We calculated the density and formation energy for 7 crystals of space group Cm with PBEsol in the unnamed plane-wave code. The results are given in the table. The mean atomic mass in the table was not a result of the calculations but followed directly from the formula.

\begin{tabular}{lrrr}
\hline
crystal & density (g/cm³) & formation energy (eV/atom) & mean atomic mass (u) \\
\hline
WSiGe & 11.151 & -0.2202 & 95 \\
SiSnC2 & 5.528 & 0.2747 & 43 \\
In5As4P & 5.441 & -0.1953 & 90 \\
Ga6Sb4AsP & 5.397 & -0.1770 & 84 \\
Sr5Mo5Si6 & 4.867 & 0.0459 & 68 \\
CuAgSi4As6 & 4.782 & -0.0004 & 61 \\
Si3Ge2C & 3.942 & 0.2267 & 40 \\
\hline
\end{tabular}

Crystals with a higher formation energy mostly had a lower mean atomic mass, though the tendency was not strict. One exception was SiSnC2. Its formation energy of 0.2747 eV/atom was higher than the 0.2267 eV/atom of Si3Ge2C, but its mean atomic mass of 43 u was higher than the 40 u of Si3Ge2C. Reading down the column, we found the highest formation energy for SiSnC2 (0.2747 eV/atom) and the lowest formation energy for WSiGe (-0.2202 eV/atom). For the 3 entries that contain arsenic, the mean formation energy came to -0.1242 eV/atom, whereas the other entries gave 0.0818 eV/atom.